### Calculated minimum direct gap, maximum zone-centre phonon frequency without LO shift and mean nearest-neighbour distance: crystals of two elements

The table lists minimum direct gap, maximum zone-centre phonon frequency without LO shift and mean nearest-neighbour distance for 14 crystals of two elements, calculated with rVV10 in Quantum ESPRESSO. Unlike the other values, the mean atomic mass is not computed. It is derived from the formula.

```
crystal	mean atomic mass (u)	minimum direct gap (eV)	max. phonon at Γ, no LO shift (cm⁻¹)	mean nearest-neighbour distance (Å)
PbTe (rock salt)	167.4	0.8	36.1	3.28
PbS (rock salt)	119.6	0.4	68.8	3.00
PbBr2 (R-3m)	122.3	2.3	124.2	3.07
WTe2 (R3m)	146.3	1.0	228.0	2.77
WTe2 (P6_3/mmc)	146.3	0.9	229.4	2.78
InP (zinc blende)	72.9	0.3	286.9	2.58
WSe2 (P6_3/mmc)	113.9	1.4	291.4	2.57
MoSe2 (P6_3/mmc)	84.6	1.3	331.4	2.57
CrSe2 (P6_3/mmc)	70.0	0.7	381.8	2.45
PbO (P4/nmm)	111.6	2.0	387.1	2.36
SiGe (zinc blende)	50.4	1.2	398.3	2.43
WS2 (P6_3/mmc)	82.7	1.7	420.2	2.44
PtO2 (CdI2 type)	75.7	1.8	537.9	2.07
WO3 (ReO3 type)	58.0	1.7	574.0	1.92
```

Maximum zone-centre phonon frequency without LO shift ranges from 36.1 cm⁻¹ for PbTe to 574.0 cm⁻¹ for WO3. Maximum zone-centre phonon frequency without LO shift and mean nearest-neighbour distance tend to move in opposite directions: where maximum zone-centre phonon frequency without LO shift is higher, mean nearest-neighbour distance is mostly smaller.

WS2 and PbO depart from this. The maximum zone-centre phonon frequency without LO shift of WS2 is higher (420.2 cm⁻¹ against 387.1 cm⁻¹), but its mean nearest-neighbour distance is larger (2.44 Å against 2.36 Å). Mean maximum zone-centre phonon frequency without LO shift: 499.7 cm⁻¹ for the 3 crystals that contain oxygen, 254.2 cm⁻¹ for the rest.